# A table of minimum direct gaps for crystals of three elements

For 10 crystals of three elements, the minimum direct gaps were calculated with r2SCAN+D4 using VASP, and the results are given below. The crystal structures had been relaxed with PBE before these calculations. The mean atomic mass is taken from the formula, so it is not an output of the calculations.

```json
[
  {"crystal": "In4AsP3", "structure": "Amm2", "mean atomic mass (u)": 78.4, "minimum direct gap (eV)": 0.558},
  {"crystal": "Cd3Te2Se", "structure": "Imm2", "mean atomic mass (u)": 111.9, "minimum direct gap (eV)": 0.939},
  {"crystal": "Cd2SeS", "structure": "R3m", "mean atomic mass (u)": 84.0, "minimum direct gap (eV)": 1.062},
  {"crystal": "CaGa2P2", "structure": "P6_3/mmc", "mean atomic mass (u)": 48.3, "minimum direct gap (eV)": 1.137},
  {"crystal": "Zn7Se5S2", "structure": "R3m", "mean atomic mass (u)": 65.5, "minimum direct gap (eV)": 1.740},
  {"crystal": "KInSe2", "structure": "I-42d", "mean atomic mass (u)": 78.0, "minimum direct gap (eV)": 1.835},
  {"crystal": "NaH2N", "structure": "Fddd", "mean atomic mass (u)": 9.8, "minimum direct gap (eV)": 2.307},
  {"crystal": "Ca3Se2S", "structure": "P-6m2", "mean atomic mass (u)": 51.7, "minimum direct gap (eV)": 3.091},
  {"crystal": "MgZnO2", "structure": "R-3m", "mean atomic mass (u)": 30.4, "minimum direct gap (eV)": 3.417},
  {"crystal": "CaMgH4", "structure": "P2_1/m", "mean atomic mass (u)": 11.4, "minimum direct gap (eV)": 3.613}
]
```

Among these crystals, the minimum direct gap is largest for CaMgH4 (3.613 eV) and smallest for In4AsP3 (0.558 eV). As a tendency, the mean atomic mass decreases as the minimum direct gap increases, so crystals with a larger minimum direct gap mostly show a lower mean atomic mass. The tendency does not hold for KInSe2 and CaGa2P2. Although the minimum direct gap of KInSe2 is larger (1.835 eV against 1.137 eV), its mean atomic mass is higher (78.0 u against 48.3 u).